## Calculated lattice parameter a and density of crystals with the fluorite structure

This step of the workflow collects the lattice parameter a and density of 15 crystals with the fluorite structure, each calculated with LAK using VASP.

| crystal | a (Å) | density (g/cm³) |
|---|---|---|
| BaBr2 | 7.7762 | 4.2 |
| CaSi2 | 6.6618 | 2.2 |
| PtSn2 | 6.5518 | 10.2 |
| BaF2 | 6.2201 | 4.8 |
| PbF2 | 5.9737 | 7.6 |
| TiSi2 | 5.9719 | 3.2 |
| NiW2 | 5.8128 | 14.4 |
| NiCu2 | 5.5371 | 7.3 |
| CeO2 | 5.4930 | 6.9 |
| CaF2 | 5.4382 | 3.2 |
| NiSi2 | 5.4195 | 4.8 |
| CoSi2 | 5.3442 | 5.0 |
| ZrO2 | 5.1367 | 6.0 |
| SnO2 | 5.1030 | 7.5 |
| TiO2 | 4.8388 | 4.7 |

In this table, the density and the lattice parameter a show no clear relation to each other. If only the 4 crystals that contain oxygen are considered, the mean lattice parameter a is 5.1429 Å. The remaining crystals give a mean of 6.0643 Å. The two ends of the lattice parameter a column are BaBr2, whose value of 7.7762 Å is the largest, and TiO2, whose value of 4.8388 Å is the smallest.